Density and volume per atom of crystals that contain bismuth

Listed: 9 crystals that contain bismuth, with their density and volume per atom from PET-OMAD-S+D3(BJ) calculations in UPET 0.3.1. No calculation is needed for the mean atomic mass, which follows from the formula.

```
crystal,structure,density (g/cm³),mean atomic mass (u),volume per atom (Å³)
Mg3BiAs2P,P-6m2,3.897,66.1,28.17
Li2BiPO6,R3,5.888,35.0,9.87
Ge3Bi2O9,P6_3/m,6.423,55.7,14.40
SnBiSbSe4,I-4m2,6.844,109.3,26.53
BiSb3Te2Se4,R3m,7.087,114.5,26.84
Bi4Sb4Te6Se3S3,Pm,7.333,121.1,27.42
BiSbTeSe2,C2/m,7.508,123.3,27.26
PbBi4Te7,P-3m1,8.485,161.4,31.58
Bi2SeO2,I4/mmm,10.006,105.8,17.55
```

Range of the density: from 3.897 g/cm³ for Mg3BiAs2P to 10.006 g/cm³ for Bi2SeO2. The density tends to be higher where the mean atomic mass is higher. This does not hold for Bi4Sb4Te6Se3S3 and Bi2SeO2. The mean atomic mass of Bi4Sb4Te6Se3S3, 121.1 u, exceeds the 105.8 u of Bi2SeO2, but the density of Bi4Sb4Te6Se3S3 is lower: 7.333 g/cm³ against 10.006 g/cm³. Bi4Sb4Te6Se3S3 is less dense than Bi2SeO2 because its atoms occupy more space (27.42 Å³ against 17.55 Å³ per atom). This outweighs the higher mean atomic mass of Bi4Sb4Te6Se3S3. The 5 crystals that contain selenium have a mean density of 7.756 g/cm³, the others one of 6.173 g/cm³.